## Data brief: band gap, mean nearest-neighbour distance and Debye temperature of crystals that contain arsenic

The table lists the band gap, mean nearest-neighbour distance and Debye temperature of 13 crystals that contain arsenic, calculated with PBEsol in VASP 6.6.1.

| crystal | band gap (eV) | mean nearest-neighbour distance (Å) | elastic Debye temperature (K) |
|---|---|---|---|
| Al2In2Sb3As (Pm) | 0.00 | 2.636 | 232.5 |
| In5Sb3As2 (Imm2) | 0.00 | 2.697 | 208.6 |
| AlIn2As2N (I-4m2) | 0.00 | 2.341 | 299.2 |
| InBAsP (R3m) | 0.00 | 2.141 | 372.1 |
| Ba2Ag2BiAs (P-6m2) | 0.00 | 2.991 | 205.5 |
| Ni2AsP (P-6m2) | 0.00 | 2.352 | 400.9 |
| KNa2As (Heusler) | 0.53 | 3.173 | 263.3 |
| Al4Sb2AsP (I-42m) | 0.58 | 2.481 | 341.2 |
| NiAs2O6 (P-31m) | 0.99 | 1.875 | 615.2 |
| Mg2SiGeAs4 (I-4) | 1.08 | 2.434 | 298.4 |
| Al8SbAs7 (Pm) | 1.17 | 2.470 | 358.2 |
| Al3InAs3P (Amm2) | 1.30 | 2.434 | 352.7 |
| YAsO4 (I4_1/a) | 3.77 | 1.820 | 538.5 |

NiAs2O6 had the highest Debye temperature, at 615.2 K, and Ba2Ag2BiAs the lowest, at 205.5 K. Crystals with a larger mean nearest-neighbour distance mostly had a lower Debye temperature. Against this, Al8SbAs7 had a larger mean nearest-neighbour distance than AlIn2As2N (2.470 Å and 2.341 Å), while its Debye temperature was higher (358.2 K and 299.2 K).

These calculations did not show whether all of these crystals can be made, and some exist only on paper.